### Minimum direct gap, electron affinity and ionisation energy of films that contain silicon

The table below lists the minimum direct gap, electron affinity and ionisation energy of 6 films that contain silicon. I calculated all values with PBEsol+D3(BJ) in VASP. All calculations start from structures relaxed with another method, PBEsol.

| crystal | crystal structure | film | minimum direct gap (eV) | electron affinity (eV) | ionisation energy (eV) |
|---|---|---|---|---|---|
| SiGe3Sn2(010) | Cm | 6.3 Å, H-capped | 1.4 | 3.46 | 4.6 |
| SiGe2Pb(11-20) | R3m | 4.2 Å | 0.6 | 4.42 | 4.7 |
| ZnSiN2(11-20) | P3m1 | 7.6 Å | 1.1 | 4.14 | 5.2 |
| Si3N4(0001) | P6_3/m | 5.8 Å | 2.3 | 3.98 | 6.2 |
| Si2GeN4(100) | P2_1/m | 13.5 Å | 1.8 | 5.69 | 6.9 |
| SiO2(110) | C222_1 | 4.4 Å | 5.5 | 2.95 | 8.4 |

The ionisation energy ranges from 4.6 eV for SiGe3Sn2(010) up to 8.4 eV for SiO2(110). As a rule, where the minimum direct gap is larger, the ionisation energy is higher too. Not every pair fits. The ionisation energy of SiGe3Sn2(010) is lower than that of SiGe2Pb(11-20) (4.6 eV against 4.7 eV), although the minimum direct gap of SiGe3Sn2(010) is larger (1.4 eV against 0.6 eV).